# Band gaps of crystals of space group I-4m2 that contain phosphorus

Here are 15 crystals of space group I-4m2 that contain phosphorus. We calculated their band gaps with PBE, using Quantum ESPRESSO 7.5. The geometries here were relaxed with PBEsol first. These calculations used them as they were. The mean atomic mass is just the formula, worked out. No calculation needed.

```
crystal     mean atomic mass (u)  band gap (eV)
Ga2InAsP2                  65.19            0.8
Al5As2P3                   37.77            1.4
In5As2P3                   81.69            0.2
Ga2InP3                    57.86            1.2
AlIn2P3                    58.26            1.3
InB2AsP2                   45.55            0.0
In5SbAs2P2                 90.77            0.0
Ga5SbAs2P2                 68.22            0.5
YScP2O8                    26.98            4.4
Al5SbAs2P2                 46.85            1.0
Al2InAsP2                  50.94            1.5
LaYP2O8                    34.81            5.6
Lu2AsPO8                   48.65            4.3
Al2In3P5                   55.33            1.3
AlGa2P3                    43.23            1.6
```

Follow one element down its group: Al5SbAs2P2 1.0 eV, Ga5SbAs2P2 0.5 eV, In5SbAs2P2 0.0 eV. The band gap decreases at every step. Now compare the band gap with the mean atomic mass. A larger band gap mostly comes with a lower mean atomic mass. But look at AlIn2P3 and InB2AsP2. AlIn2P3 has the larger band gap, 1.3 eV against 0.0 eV. Yet its mean atomic mass is higher: 58.26 u against 45.55 u. Put Lu2AsPO8 and Al5As2P3 side by side as well. Band gap: 4.3 eV for Lu2AsPO8, 1.4 eV for Al5As2P3. So Lu2AsPO8 is the one with the larger band gap. Mean atomic mass: 48.65 u for Lu2AsPO8, 37.77 u for Al5As2P3. Here the mean atomic mass of Lu2AsPO8 is the higher one. Mean band gap: 4.8 eV for the 3 crystals that contain oxygen, 0.9 eV for the others.